Calculated minimum optical phonon frequency and static permittivity for crystals of space group R3

For 7 crystals of space group R3, the minimum optical phonon frequency and static permittivity were calculated with PBEsol using the unnamed plane-wave code, and the results are given below.

| crystal | min. optical phonon at Γ (cm⁻¹) | static relative permittivity |
|---|---|---|
| Zn2GeSnO6 | 113.88 | 15.7 |
| YAl3O6 | 161.79 | 14.0 |
| YIn3O6 | 128.46 | 13.9 |
| HfTiZn2O6 | 98.66 | 36.1 |
| NaTi2BiO6 | 101.14 | 74.4 |
| GaIn3O6 | 125.78 | 14.1 |
| Sc2GaInO6 | 150.51 | 17.6 |

The highest static permittivity was found for NaTi2BiO6, at 74.4. The lowest static permittivity belonged to YIn3O6, at 13.9. Static permittivity and minimum optical phonon frequency tended to move in opposite directions: where the static permittivity was higher, the minimum optical phonon frequency was mostly lower. Sc2GaInO6 was an exception when compared with GaIn3O6. Its static permittivity was higher, 17.6 against 14.1, and yet its minimum optical phonon frequency was higher, 150.51 cm⁻¹ against 125.78 cm⁻¹. A similar static permittivity did not mean a similar minimum optical phonon frequency: YAl3O6 and GaIn3O6 had 14.0 and 14.1, yet 161.79 cm⁻¹ and 125.78 cm⁻¹. The 3 crystals that contain indium had a mean static permittivity of 15.2, the others one of 35.1.